Calculated effective hole mass and Young's modulus for crystals that contain aluminium

The effective hole mass and Young's modulus of 8 crystals that contain aluminium were calculated with PBE, using GPAW 26.7.0, and are collected in the table.

| crystal | structure | hole mass (mₑ) | Young's modulus (GPa) |
|---|---|---|---|
| InAlSb2 | P-4m2 | 0.061 | 61.3 |
| GaAlAs2 | R3m | 0.149 | 99.1 |
| Al2AsP | P2_1/m | 0.272 | 97.7 |
| AlGaH6 | Imma | 0.550 | 69.2 |
| Al3GaH12 | R-3m | 0.615 | 71.2 |
| ScAlGaN3 | P3m1 | 0.682 | 356.4 |
| ZnAl4CdO8 | F-43m | 0.881 | 207.4 |
| YAlN2 | P3m1 | 1.859 | 115.1 |

YAlN2 has the largest effective hole mass in the table (1.859 mₑ), and InAlSb2 the smallest effective hole mass (0.061 mₑ). The data show a tendency for the effective hole mass to be larger in crystals whose Young's modulus is higher. GaAlAs2 and AlGaH6 run counter to this trend. The Young's modulus is 99.1 GPa for GaAlAs2 and 69.2 GPa for AlGaH6, whereas the effective hole mass is 0.149 mₑ and 0.550 mₑ, so that the effective hole mass of GaAlAs2 is smaller despite its higher Young's modulus.